Calculated density of states near the Fermi level, shear modulus, c-axis Drude plasma energy and basal-plane product of resistivity and mean free path for 10 crystals that contain vanadium. Method: PBEsol. Code: VASP.

| crystal | structure | DOS within 0.2 eV of the Fermi level (states/eV per atom) | shear modulus (GPa) | c-axis Drude plasma energy (eV) | basal-plane product of resistivity and mean free path (×10⁻¹⁶ Ω m²) |
|---|---|---|---|---|---|
| V2WCN2 | P3m1 | 0.25 | 267 | 1.3 | 22.796 |
| Ti2VC3 | I4/mmm | 0.35 | 204 | 4.7 | 11.902 |
| Ta2NbVC2 | P3m1 | 0.39 | 122 | 2.5 | 31.096 |
| Ta2VWC2 | P3m1 | 0.40 | 140 | 4.6 | 13.057 |
| Ta2VMoC2 | P3m1 | 0.41 | 133 | 4.3 | 13.546 |
| TaVN | P3m1 | 0.46 | 138 | 5.4 | 10.491 |
| NbVN2 | P3m1 | 0.53 | 41 | 3.2 | 14.682 |
| TaVC2 | P-3m1 | 0.56 | 181 | 5.0 | 11.971 |
| Ta2VMo3 | P4/mmm | 0.67 | 77 | 7.3 | 6.432 |
| V3Pd2 | I4/mmm | 0.91 | 62 | 3.4 | 7.682 |

Where the shear modulus is higher, the density of states near the Fermi level is mostly lower. Not all pairs follow. For TaVC2, shear modulus is 181 GPa and density of states near the Fermi level is 0.56 states/eV per atom. For Ta2NbVC2, shear modulus is 122 GPa and density of states near the Fermi level is 0.39 states/eV per atom. So the higher shear modulus comes with the higher density of states near the Fermi level here. Same for Ta2VMo3 and NbVN2. Ta2VMo3 has the higher shear modulus, 77 GPa against 41 GPa. Its density of states near the Fermi level of 0.67 states/eV per atom is still higher than the 0.53 states/eV per atom of NbVN2. Shear modulus runs from 41 GPa for NbVN2 up to 267 GPa for V2WCN2. 6 crystals contain carbon. Their mean shear modulus is 174 GPa. The others average 80 GPa.